Young's modulus and transverse speed of sound of crystals of space group C2

For 17 crystals of space group C2, the Young's modulus and transverse speed of sound were calculated at the PET-MAD-S 1.6+D3(BJ) level using UPET 0.3.1. The results are collected in the following table.

| crystal | Young's modulus (GPa) | transverse speed of sound (km/s) |
|---|---|---|
| YSc4Al4GaN10 | 374.9 | 5.7 |
| Si3Ge3N8 | 338.3 | 5.3 |
| Nb4As3P | 239.0 | 3.5 |
| Al4N3F3 | 229.1 | 5.1 |
| Ga3In2N5 | 214.3 | 3.5 |
| Hf3Ge3N8 | 109.8 | 2.2 |
| Ga3In2P5 | 106.7 | 3.1 |
| Zn4Ge2SnPbAs8 | 88.1 | 2.4 |
| Ga3In2As5 | 87.3 | 2.5 |
| Ga2Cu2SeS3 | 84.1 | 2.6 |
| Ga2In2Sb3P | 71.2 | 2.3 |
| AlIn3Sb2P2 | 67.2 | 2.3 |
| Zn2Cd4TeS5 | 52.5 | 2.0 |
| Zn2Cd4Te3S3 | 47.3 | 1.8 |
| ZnCd2Te3 | 42.4 | 1.7 |
| In2Ag2TeSe3 | 30.9 | 1.4 |
| Sc2In2Sb3F3 | 27.2 | 1.4 |

Crystals with a higher transverse speed of sound tend to have a higher Young's modulus as well. The trend does not hold for every pair. Ga2Cu2SeS3 has the higher transverse speed of sound (2.6 km/s against 2.2 km/s), yet its Young's modulus is lower than that of Hf3Ge3N8 (84.1 GPa against 109.8 GPa). The series Ga3In2N5 3.5 km/s, Ga3In2P5 3.1 km/s, Ga3In2As5 2.5 km/s varies only one element down a group of the periodic table. The transverse speed of sound falls at every step. These results say nothing about whether each crystal can be made, and some of the crystals are known only from calculations.